Volume per atom, band gap and density of crystals that contain sulfur

For this exercise we computed the volume per atom, band gap and density of 9 crystals that contain sulfur with WC, using SIESTA, and collected the results in the following table. Keep in mind that WC usually gives band gaps smaller than those found in measurements.

| crystal | volume per atom (Å³) | band gap (eV) | density (g/cm³) |
|---|---|---|---|
| Cd4TeS3 (Pmm2) | 27.014 | 0.46 | 5.175 |
| SnS (rock salt) | 24.132 | 0.00 | 5.187 |
| Ga4Ag2As2Se3S (C2) | 23.800 | 0.00 | 5.311 |
| GeBiSbS4 (I-4m2) | 23.770 | 0.00 | 5.305 |
| YAuS2 (P3m1) | 23.575 | 0.00 | 6.163 |
| Zn2TeS (P3m1) | 23.372 | 0.40 | 5.158 |
| Zn5TeSeS3 (Imm2) | 21.258 | 1.24 | 4.918 |
| GaCuS2 (Amm2) | 18.738 | 0.00 | 4.373 |
| CuAsS2 (P3m1) | 18.106 | 0.54 | 4.645 |

The density is highest for YAuS2, at 6.163 g/cm³, and lowest for GaCuS2, at 4.373 g/cm³. Crystals with a higher density tend to have a larger volume per atom as well. You can see an exception in YAuS2 and Cd4TeS3: YAuS2 has the higher density of the two, 6.163 g/cm³ compared with 5.175 g/cm³, and still its volume per atom (23.575 Å³) is smaller than that of Cd4TeS3 (27.014 Å³). The density of a crystal follows directly from two numbers: the mean atomic mass and the volume per atom. Their quotient, taken in u per Å³ and multiplied by 1.6605, is the density in g/cm³.